Computed Poisson's ratio, density, shear modulus and longitudinal speed of sound of selected crystals of space group P4_2/mnm

Using MACE at the MACE-MPA-0 level, we calculated the Poisson's ratio, density, shear modulus and longitudinal speed of sound of 11 crystals of space group P4_2/mnm. The values are listed below.

| crystal | Poisson's ratio | density (g/cm³) | shear modulus (GPa) | longitudinal speed of sound (km/s) |
|---|---|---|---|---|
| Be3B2O6 | 0.26 | 3.108 | 108.43 | 10.436 |
| TiO2 | 0.28 | 4.139 | 103.60 | 9.019 |
| Al2TeO6 | 0.26 | 5.150 | 116.45 | 8.368 |
| NbO2 | 0.36 | 5.654 | 72.56 | 7.602 |
| SnO2 | 0.29 | 6.656 | 84.55 | 6.559 |
| NbNi4P2 | 0.33 | 7.777 | 77.30 | 6.242 |
| HfO2 | 0.29 | 9.147 | 103.39 | 6.175 |
| Ta2ZnO6 | 0.30 | 8.121 | 83.46 | 6.005 |
| ZnO | 0.38 | 5.182 | 30.71 | 5.464 |
| MgCu4P2 | 0.36 | 5.842 | 33.23 | 5.037 |
| CaBi2O6 | 0.30 | 6.870 | 43.55 | 4.724 |

Al2TeO6 has the highest shear modulus in the table, at 116.45 GPa, whereas the lowest shear modulus belongs to ZnO, at 30.71 GPa. The shear modulus and the Poisson's ratio broadly move in opposite directions. A crystal with a higher shear modulus will usually have a lower Poisson's ratio, though not always. NbNi4P2 and CaBi2O6 go against this tendency. The shear modulus is higher for NbNi4P2 (77.30 GPa) than for CaBi2O6 (43.55 GPa), whereas the Poisson's ratio of NbNi4P2, 0.33, is higher than that of CaBi2O6, 0.30.